We report the density and volume per atom of 11 crystals of three elements. The values were obtained from MACE-MPA-0+D3(BJ) calculations in MACE. The column for mean atomic mass is derived from the formula, not from the calculations.

| crystal | density (g/cm³) | volume per atom (Å³) | mean atomic mass (u) |
|---|---|---|---|
| TiGeO4 (Pmn2_1) | 5.092 | 10.03 | 31 |
| YSc6N7 (C2/m) | 4.631 | 11.70 | 33 |
| AlGa7N8 (Cm) | 5.760 | 11.30 | 39 |
| LaCO (C2/m) | 5.368 | 17.21 | 56 |
| HfSiC2 (Cm) | 7.346 | 13.03 | 58 |
| GaAlAs2 (R3m) | 4.483 | 22.83 | 62 |
| GaTlS2 (P3m1) | 5.689 | 24.68 | 85 |
| TaAsP (C2/m) | 9.546 | 16.63 | 96 |
| CsPbBr3 (Pnma) | 5.088 | 37.85 | 116 |
| Bi4Se3S3 (C2/m) | 7.187 | 27.01 | 117 |
| Bi2Te2S (R-3m) | 7.572 | 30.93 | 141 |

- Of all crystals listed, CsPbBr3 has the largest volume per atom (37.85 Å³), while TiGeO4 has the smallest volume per atom (10.03 Å³).
- In most cases, the crystals with the larger volume per atom also have the higher mean atomic mass.
- The tendency does not hold for GaAlAs2 and TaAsP. Although GaAlAs2 has a larger volume per atom, 22.83 Å³ compared with 16.63 Å³, its mean atomic mass of 62 u is lower than the 96 u of TaAsP.
- The mean volume per atom is 27.54 Å³ among the 3 crystals that contain sulfur and 17.57 Å³ among the others.